The entries in the table are the lattice parameter a, formation energy and density of 10 crystals of space group Pm-3m that contain carbon, computed with PET-OMat-S in UPET 0.3.1. The mean atomic mass is simply obtained from the formula, whereas the other values come from the calculations.

| crystal | a (Å) | mean atomic mass (u) | formation energy (eV/atom) | density (g/cm³) |
|---|---|---|---|---|
| Pt4C | 4.1608 | 158 | 0.44 | 18.27 |
| Cr4C3N | 4.0878 | 32 | -0.01 | 6.27 |
| LiNi3C | 3.7400 | 39 | -0.10 | 6.19 |
| TiCo3C | 3.7542 | 47 | -0.19 | 7.43 |
| Ta4PC3 | 4.6492 | 99 | -0.30 | 13.07 |
| Ta3MoC4 | 4.4517 | 86 | -0.44 | 12.93 |
| Ca3TeC | 5.0262 | 52 | -0.57 | 3.40 |
| Sc3AlC | 4.5113 | 35 | -0.62 | 3.14 |
| Sc3PbC | 4.5630 | 71 | -0.70 | 6.19 |
| Hf4CN3 | 4.5636 | 96 | -1.64 | 13.42 |

If the crystals are compared in pairs, the one with the larger lattice parameter a mostly has the lower formation energy. Ta4PC3 and Sc3AlC show that the rule can fail. The lattice parameter a is larger for Ta4PC3 (4.6492 Å) than for Sc3AlC (4.5113 Å), whereas the formation energy is higher for Ta4PC3 (-0.30 eV/atom) than for Sc3AlC (-0.62 eV/atom).

A further exception is found for Pt4C and LiNi3C. The lattice parameter a of Pt4C is larger (4.1608 Å against 3.7400 Å), yet its formation energy is higher (0.44 eV/atom against -0.10 eV/atom). The largest lattice parameter a in the table belongs to Ca3TeC (5.0262 Å), the smallest to LiNi3C (3.7400 Å). With 4.5630 Å and 4.5636 Å, Sc3PbC and Hf4CN3 are close in lattice parameter a, yet their formation energy is -0.70 eV/atom and -1.64 eV/atom respectively.